# Maximum shift of a host atom, defect formation energy and outward shift of the neighbours of point defects in crystals that contain germanium

We calculated the maximum shift of a host atom, defect formation energy and outward shift of the neighbours of 10 point defects in crystals that contain germanium with PET-MAD-S 1.6. The calculations used UPET. The table gives the results.

```
crystal,crystal structure,defect,max. shift of a host atom (Å),defect formation energy (eV),mean outward shift of neighbours (Å)
Si2Ge,Pm,"Ge vacancy (site 4 of 4), cell of 23 atoms",0.3,3.7,-0.2
Si7Ge,R3m,"Si vacancy (site 3 of 7), cell of 31 atoms",0.2,3.2,-0.2
SiGe7,P3m1,"Ge vacancy (site 6 of 7), cell of 31 atoms",0.3,2.5,-0.3
SiGeSnN4,Pm,"Ge-on-Si antisite (site 1 of 2), cell of 28 atoms",0.1,2.5,0.1
SiGeSn2,P3m1,"Sn vacancy (next to 1 Ge and 3 Si), −0.75% biaxial strain in the (0001) plane, cell of 35 atoms",2.5,2.2,-0.8
Ti4Si3Ge,Fmmm,"Ge vacancy, cell of 31 atoms",0.1,1.5,0.0
GeSn3C2,I-4m2,"Sn vacancy (2-fold site), cell of 29 atoms",1.0,1.2,-0.5
Si9GeC2,Cm,"C vacancy (site 1 of 2), cell of 23 atoms",1.8,0.9,-0.3
Si3GeC2,C222,"Ge-on-Si antisite (next to 3 C and 1 Ge), cell of 24 atoms",0.1,0.8,0.1
Si4GeC3,P-43m,"C vacancy, cell of 63 atoms",0.3,0.3,0.0
```

The maximum shift of a host atom largely runs against the outward shift of the neighbours. Crystals with a larger outward shift of the neighbours mostly show a smaller maximum shift of a host atom. The C vacancy in Si4GeC3 and the Si vacancy in Si7Ge go against this trend. The outward shift of the neighbours of the C vacancy in Si4GeC3 is larger (0.0 Å against −0.2 Å). Yet its maximum shift of a host atom is larger: 0.3 Å against 0.2 Å.